Crystals that contain oxygen and their calculated elastic constant C33, shear modulus, mean nearest-neighbour distance and formation energy

The table below lists the elastic constant C33, shear modulus, mean nearest-neighbour distance and formation energy of 10 crystals that contain oxygen, all calculated with SevenNet-0 in SevenNet 0.13.0.

| crystal | C33 (GPa) | shear modulus (GPa) | mean nearest-neighbour distance (Å) | formation energy (eV/atom) |
|---|---|---|---|---|
| Mg2Al3GaO8 (R-3m) | 336.8 | 83.00 | 1.949 | -2.80 |
| SrZrAl2O6 (P4/mmm) | 332.7 | 108.97 | 2.000 | -2.94 |
| Mg2ZnCuO4 (P-6m2) | 218.8 | 33.08 | 2.043 | -1.81 |
| ZrTi2Pb3O9 (P4mm) | 37.3 | 31.96 | 2.046 | -2.38 |
| ScInO3 (R-3c) | 169.8 | 55.05 | 2.073 | -2.46 |
| LaYSc2O6 (R3) | 157.1 | 54.69 | 2.159 | -3.43 |
| HfTiPb2O6 (P4/mmm) | 302.2 | 82.16 | 2.167 | -2.44 |
| KHf2BiO6 (P4/mmm) | 324.3 | 78.17 | 2.221 | -2.67 |
| LuYO3 (P3m1) | 182.1 | 35.57 | 2.249 | -3.58 |
| Sr2HfPbO6 (P4/mmm) | 257.8 | 71.62 | 2.254 | -2.52 |

- If the crystals are compared in pairs, the one with the higher shear modulus mostly has the higher elastic constant C33 too.
- The trend does not hold for ScInO3 and Mg2ZnCuO4. With 55.05 GPa, ScInO3 has the higher shear modulus (against 33.08 GPa for Mg2ZnCuO4), but its elastic constant C33 is lower: 169.8 GPa against 218.8 GPa.
- The shear modulus ranges from 31.96 GPa for ZrTi2Pb3O9 to 108.97 GPa for SrZrAl2O6.